Computed ionisation energy and minimum direct gap for a set of films that contain tellurium

For 10 films that contain tellurium, the ionisation energy and minimum direct gap were calculated with PW91 in GPAW and are given in the table. Before these calculations, each structure was relaxed with PBEsol.

| crystal | crystal structure | film | ionisation energy (eV) | minimum direct gap (eV) |
|---|---|---|---|---|
| Te3Se2O10(001) | – | 9 Å, Se at the surface | 6.17 | 2.574 |
| GeTe2O6(010) | P2_1/c | 13.8 Å | 6.82 | 2.564 |
| BeTe(110) | – | 12 Å, Te at the surface | 5.28 | 2.221 |
| TaBiTe4(100) | Pmn2_1 | 3.9 Å | 5.25 | 1.896 |
| BaCaTe2(110) | – | 10 Å, Ca at the surface | 4.65 | 1.783 |
| Cs2TeI6(111) | Fm-3m | 20.1 Å | 5.67 | 1.307 |
| PbTe(001) | rock salt | 16.1 Å | 4.41 | 0.861 |
| Be3Te2O(110) | – | 12 Å, O at the surface | 4.58 | 0.684 |
| GeTe(11-20) | R3m | 4.2 Å | 4.47 | 0.637 |
| Sc2GeTe3Se(100) | Imm2 | 14.3 Å | 4.72 | 0.537 |

Ionisation energy and minimum direct gap tend to rise together in this table. Compare Sc2GeTe3Se(100) with PbTe(001): ionisation energy 4.72 eV against 4.41 eV, minimum direct gap 0.537 eV against 0.861 eV. The ionisation energy of Sc2GeTe3Se(100) is higher, yet its minimum direct gap is smaller. The ionisation energy hardly separates BaCaTe2(110) (4.65 eV) from Be3Te2O(110) (4.58 eV). Their minimum direct gap does: 1.783 eV against 0.684 eV.